Films that contain zinc compared by ionisation energy, surface energy and band gap

The following table gathers the ionisation energy, surface energy and band gap of 6 films that contain zinc. All values come from calculations with PBE+D3(BJ), carried out in SIESTA 5.4.2.

```
crystal         crystal structure   film  ionisation energy (eV)  surface energy (J/m²)  band gap (eV)
MgZnO2(10-10)                R-3m  3.5 Å                   5.105                   2.08           1.52
ZnCdTe2(11-20)                R3m  6.8 Å                   5.122                   0.46           1.76
ZnCdO2(11-20)                 R3m  5.0 Å                   5.480                   1.14           1.20
ZnSe(10-10)              wurtzite  6.9 Å                   5.715                   0.55           2.07
ZnHgSeS(11-20)               P3m1  4.1 Å                   6.097                   0.41           2.38
CdZnS2(11-20)                 R3m  8.0 Å                   6.138                   0.59           2.20
```

The band gap is largest for ZnHgSeS(11-20), where it reaches 2.38 eV, and smallest for ZnCdO2(11-20), where it comes to 1.20 eV. We can see a general tendency here: where the ionisation energy is higher, the band gap is mostly larger as well. The tendency does not hold for ZnCdO2(11-20) and MgZnO2(10-10). With a higher ionisation energy (5.480 eV against 5.105 eV), ZnCdO2(11-20) still has a smaller band gap (1.20 eV against 1.52 eV).